This report covers 13 crystals that contain manganese. Their net spin moment per atom and volume per atom were obtained from PBE calculations carried out in VASP 6.6.1 and are given in the following table.

\begin{tabular}{lrrr}
\hline
crystal & structure & net moment per atom (μB) & volume per atom (Å³) \\
\hline
MnRu3Si3 & Pnma & 0.252 & 12.7 \\
Lu2MnFe3 & P3m1 & 0.000 & 15.1 \\
Mn2Ga7Cd3 & C2/m & 0.000 & 19.2 \\
BaMn8P4 & C2/m & 0.000 & 14.6 \\
Sc2Mn3Si & P6\_3/mmc & 0.000 & 14.1 \\
LaMnSi2 & Cmcm & 0.476 & 18.6 \\
MnRuP2 & Pmc2\_1 & 0.071 & 12.4 \\
MnCoBi3Sb & Pm & 0.452 & 24.1 \\
Mn2CrPC & Cmcm & 0.971 & 10.6 \\
LuSc3Mn4Si4 & Pm & 0.007 & 16.3 \\
LaMn2In6Ni & Pmmn & 0.000 & 21.6 \\
LuMn2 & cubic Laves & 0.199 & 15.0 \\
La2Mn2In & P4/mbm & 1.124 & 24.8 \\
\hline
\end{tabular}

A distinction can be drawn between the 3 crystals that contain lanthanum, with a mean net spin moment per atom of 0.533 μB, and the rest, with 0.195 μB. A comparison of volume per atom and net spin moment per atom across the table reveals no clear trend.